The following table gives 13 crystals that contain nitrogen together with their band gaps, as obtained from r2SCAN0 calculations run in VASP 6.6.1. The structures themselves come from an earlier relaxation with PBEsol, not from the method used for the properties. The column with the mean atomic mass follows from the formula alone, not from the calculations.

| crystal | structure | mean atomic mass (u) | band gap (eV) |
|---|---|---|---|
| Y3InN4 | Pm-3m | 54.7 | 1.270 |
| Y5InN6 | C2/m | 53.6 | 2.891 |
| ScInN2 | P4/mmm | 46.9 | 2.734 |
| Sc2InN3 | P-3m1 | 41.1 | 3.175 |
| YScN2 | R3m | 40.5 | 4.328 |
| Sc3InN4 | Pm-3m | 38.2 | 2.381 |
| Sc5InN6 | C2/m | 35.3 | 2.806 |
| SiGeN2O | Cc | 28.9 | 6.532 |
| Al5InN6 | C2/m | 27.8 | 6.008 |
| TiSiN2O | Cc | 24.0 | 4.808 |
| Si3N4 | P31c | 20.0 | 7.262 |
| NaNO2 | Imm2 | 17.2 | 5.446 |
| NaLi2N3O6 | Imm2 | 14.6 | 5.060 |

At one end of the range is Si3N4, whose band gap is largest in the table at 7.262 eV, and at the other end is Y3InN4, whose band gap is smallest, at 1.270 eV. Crystals with a larger band gap tend to have a lower mean atomic mass, although the trend is not strict. Not every pair follows this pattern. Compare Y5InN6 and Sc3InN4: Y5InN6 has the larger band gap, 2.891 eV to 2.381 eV, and still its mean atomic mass, 53.6 u, is higher than the 38.2 u of Sc3InN4. It helps to split the table in two. Of the crystals, 3 contain silicon, and their mean band gap is 6.201 eV, whereas the other crystals have a mean of 3.610 eV.